Crystals that contain gold and their calculated maximum zone-centre phonon frequency without LO shift and mean nearest-neighbour distance

We calculated the maximum zone-centre phonon frequency without LO shift and mean nearest-neighbour distance of 11 crystals that contain gold with PBE+D3(BJ), using CP2K 2026.2, and the results are collected in the following table.

| crystal | structure | max. phonon at Γ, no LO shift (cm⁻¹) | mean nearest-neighbour distance (Å) |
|---|---|---|---|
| SrAu2 | P6/mmm | 127.85 | 2.94 |
| AgAu | P4/mmm | 169.97 | 2.85 |
| LiAu2 | P6/mmm | 217.47 | 2.70 |
| Ag3Au | Cu3Au type | 178.95 | 2.88 |
| ZnAu | CsCl type | 158.99 | 2.72 |
| CdAu | CsCl type | 126.64 | 2.89 |
| Au2IBr | Amm2 | 196.53 | 2.63 |
| AuBr | I4_1/amd | 240.93 | 2.45 |
| InAuSb2 | R3m | 165.01 | 2.73 |
| CuAuSn8 | C222 | 175.86 | 2.82 |
| Au2ICl | Amm2 | 238.22 | 2.57 |

The mean nearest-neighbour distance is largest for SrAu2 (2.94 Å) and smallest for AuBr (2.45 Å). As a rule, though not without exceptions, crystals whose maximum zone-centre phonon frequency without LO shift is higher have a smaller mean nearest-neighbour distance. Not all crystals follow this pattern. The maximum zone-centre phonon frequency without LO shift is higher for Ag3Au (178.95 cm⁻¹) than for ZnAu (158.99 cm⁻¹), whereas the mean nearest-neighbour distance of Ag3Au (2.88 Å) is larger than that of ZnAu (2.72 Å).